Elastic constant C44, bulk modulus and elastic constant C11 of crystals of space group R3m that contain phosphorus

This table covers elastic constant C44, bulk modulus and elastic constant C11 for 9 crystals of space group R3m that contain phosphorus. The numbers come from calculations. They were run in the unnamed code with PBE. The mean atomic mass comes straight from the chemical formula. It is not part of the calculations.

| crystal | C44 (GPa) | bulk modulus (GPa) | C11 (GPa) | mean atomic mass (u) |
|---|---|---|---|---|
| Ga4SbAsP2 | 35.0 | 61 | 113.0 | 67.19 |
| GaInP2 | 34.4 | 66 | 120.7 | 61.62 |
| Ti2InNi2P | 67.4 | 134 | 218.2 | 59.82 |
| Ti2GaNi2P | 74.3 | 147 | 256.1 | 52.30 |
| K4ZnAsP | 4.6 | 16 | 29.2 | 46.81 |
| V2MnCoP2 | 95.4 | 205 | 347.0 | 46.28 |
| Ti2AlNi2P | 76.0 | 143 | 248.9 | 45.18 |
| Al2Ga2AsP3 | 41.2 | 76 | 146.6 | 45.16 |
| GaAlP2 | 43.2 | 80 | 153.8 | 39.66 |

Among these crystals, V2MnCoP2 has the highest elastic constant C44. K4ZnAsP has the lowest one. A higher elastic constant C44 mostly goes with a higher elastic constant C11. The link is not strict. An exception is Ga4SbAsP2 compared with GaInP2. Its elastic constant C44 is higher: 35.0 GPa versus 34.4 GPa. Its elastic constant C11 is lower: 113.0 GPa versus 120.7 GPa. Consider Ti2AlNi2P 76.0 GPa, Ti2GaNi2P 74.3 GPa, Ti2InNi2P 67.4 GPa. One element is replaced by the next in its group. The elastic constant C44 goes down each time.